Calculations with PBE, carried out in VASP 6.6.1, give the volume per atom, maximum atomic spin moment and formation energy of the 9 crystals of space group Fd-3m listed below. The mean atomic mass follows from the chemical formula alone and is not a result of the calculations.

```
crystal    volume per atom (Å³)  max. spin moment of an atom (μB)  formation energy (eV/atom)  mean atomic mass (u)
Na8VP4                    23.21                              0.91                      -0.415                 27.60
Mg3Mn2In                  20.13                              3.45                       0.133                 49.60
Ni2Hg3Ge                  16.97                              0.00                       0.085                131.96
Hf4Co2C                   15.83                              0.00                      -0.500                120.55
Mg3GaCo2                  15.79                              0.39                      -0.139                 43.42
Nb4Ni2B                   14.79                              0.00                      -0.234                 71.40
AlCo2Cu3                  12.47                              0.74                       0.109                 55.91
Cr3Al2CuC                 11.68                              1.18                      -0.095                 40.79
Cr6Co6B                   10.76                              0.00                       0.117                 52.03
```

On the whole, a higher mean atomic mass goes with a smaller maximum atomic spin moment in this table. Compared with Na8VP4, Mg3Mn2In has the higher mean atomic mass (49.60 u against 27.60 u). Even so, its maximum atomic spin moment is larger: 3.45 μB against 0.91 μB.